Collected here are the maximum gap near the Fermi level and maximum shift of a host atom of 12 point defects in crystals that contain nitrogen. None of the values is taken from experiment, since each was obtained in an LDA calculation with VASP.

| crystal | crystal structure | defect | max. gap near the Fermi level (eV) | max. shift of a host atom (Å) |
|---|---|---|---|---|
| Si2GeN4 | P2_1/m | N vacancy (site 4 of 4), cell of 27 atoms | 1.28 | 0.2 |
| YSc4InN6 | Cmmm | In-on-Sc antisite (site 2 of 2), cell of 24 atoms | 0.52 | 0.1 |
| Ga7InN8 | P3m1 | N vacancy (site 3 of 8), cell of 47 atoms | 0.98 | 0.1 |
| InAlN2 | I-42d | Al-on-In antisite, cell of 32 atoms | 1.66 | 0.2 |
| ScAlN2 | R-3m | Al-on-Sc antisite, +2% biaxial strain in the (0001) plane, cell of 32 atoms | 0.60 | 0.1 |
| ScAlInN3 | P3m1 | In vacancy, cell of 23 atoms | 1.70 | 0.1 |
| Mg2SiSnN4 | I-4 | Sn vacancy, cell of 31 atoms | 1.29 | 0.3 |
| Si3Ge3N8 | Pm | Si-on-Ge antisite (site 1 of 3), cell of 28 atoms | 3.51 | 0.1 |
| Si5GeN8 | Pm | Si vacancy (site 3 of 5), cell of 27 atoms | 3.51 | 0.8 |
| Sc2AlN3 | C2/m | H interstitial, cell of 37 atoms | 0.21 | 0.3 |
| Si9Ge3N16 | P1 | Si vacancy (site 8 of 9), cell of 27 atoms | 2.11 | 1.1 |
| Si3N4 | P31c | O interstitial, cell of 29 atoms | 3.82 | 0.1 |

The maximum gap near the Fermi level of the O interstitial in Si3N4, 3.82 eV, is the largest in the set, whereas that of the H interstitial in Sc2AlN3, 0.21 eV, is the smallest. In the present set, the maximum gap near the Fermi level varies without any clear dependence on the maximum shift of a host atom. The 6 crystals that contain silicon have a mean maximum gap near the Fermi level of 2.59 eV, while the remaining crystals average 0.94 eV.